**Mean nearest-neighbour distance, elastic constant C13 and elastic constant C11 across crystals of space group P3m1**

Let's start with the table. It has 7 crystals of space group P3m1, and the mean nearest-neighbour distance, elastic constant C13 and elastic constant C11 for each come from calculations with SevenNet-0+D3(BJ) in SevenNet 0.13.0.

| crystal | mean nearest-neighbour distance (Å) | C13 (GPa) | C11 (GPa) |
|---|---|---|---|
| YScAlN3 | 2.210 | 155 | 320 |
| In4Se3S | 2.630 | 16 | 66 |
| Ga2Tl2TeSe3 | 2.628 | 15 | 52 |
| YScInN3 | 2.306 | 98 | 275 |
| CaZnCdTe3 | 2.781 | 30 | 46 |
| Bi5SbSe6 | 2.915 | 35 | 64 |
| YScGaN3 | 2.244 | 147 | 297 |

There's a tendency here. Where the elastic constant C11 is higher, the elastic constant C13 is usually higher as well. If you compare In4Se3S with CaZnCdTe3, it goes against the trend. In4Se3S has the higher elastic constant C11 (66 GPa against 46 GPa), and still its elastic constant C13 (16 GPa) is lower than that of CaZnCdTe3 (30 GPa). In the series YScAlN3 320 GPa, YScGaN3 297 GPa, YScInN3 275 GPa, one element is swapped for the next one down its group, and the elastic constant C11 decreases at each step.